## Point defects in crystals that contain phosphorus: outward shift of the neighbours, defect formation energy and maximum gap near the Fermi level

For 12 point defects in crystals that contain phosphorus, outward shift of the neighbours, defect formation energy and maximum gap near the Fermi level were computed with GPAW at the LDA level and are collected below.

| crystal | crystal structure | defect | mean outward shift of neighbours (Å) | defect formation energy (eV) | max. gap near the Fermi level (eV) |
|---|---|---|---|---|---|
| Ba2PCl | R-3m | Cl-on-P antisite, cell of 28 atoms | 0.1 | −1.9 | 0.8 |
| GaAlP2 | Cm | Al-on-Ga antisite (site 2 of 2), cell of 32 atoms | 0.0 | −0.5 | 1.4 |
| Al2Ga4As3P3 | P3m1 | P-on-As antisite (site 3 of 3), cell of 36 atoms | −0.1 | −0.2 | 0.9 |
| Ga2AsP | Cmm2 | As-on-P antisite (site 2 of 2), cell of 32 atoms | 0.1 | 0.2 | 1.1 |
| K3P | P6_3/mmc | K vacancy (11-fold site), cell of 23 atoms | −0.1 | 1.0 | 0.3 |
| GaP | R-3m | P vacancy, cell of 27 atoms | −0.3 | 2.1 | 0.5 |
| GaBAsP | R3m | B-on-As antisite, −1.2% biaxial strain in the (0001) plane, cell of 28 atoms | −0.3 | 2.5 | 0.3 |
| InP | zinc blende | P vacancy, cell of 31 atoms | −0.3 | 2.8 | 0.7 |
| Ga5As4P | R3m | Ga vacancy (site 4 of 5), cell of 29 atoms | −0.3 | 3.2 | 0.3 |
| Al6As5P | P3m1 | As vacancy (site 1 of 5), cell of 35 atoms | −0.3 | 3.9 | 0.6 |
| Al4Ga2As3P3 | Pm | Al vacancy (site 2 of 4), cell of 23 atoms | −0.2 | 4.0 | 1.0 |
| Al3As2P | I-4m2 | Al vacancy (next to 4 As), cell of 29 atoms | −0.3 | 4.3 | 1.1 |

We find the lowest defect formation energy for the Cl-on-P antisite in Ba2PCl, −1.9 eV, and the highest for the Al vacancy in Al3As2P, 4.3 eV. In general, defect formation energy falls as outward shift of the neighbours rises in this set.

For the Al vacancy in Al4Ga2As3P3 and the P vacancy in GaP, the trend is reversed: −0.2 Å against −0.3 Å in outward shift of the neighbours, but 4.0 eV against 2.1 eV in defect formation energy, so the defect formation energy of the Al vacancy in Al4Ga2As3P3 is higher. The 7 crystals that contain arsenic have a mean defect formation energy of 2.6 eV, the others 0.7 eV.

Defect energies are for neutral defects, with atoms exchanged with the pure elements.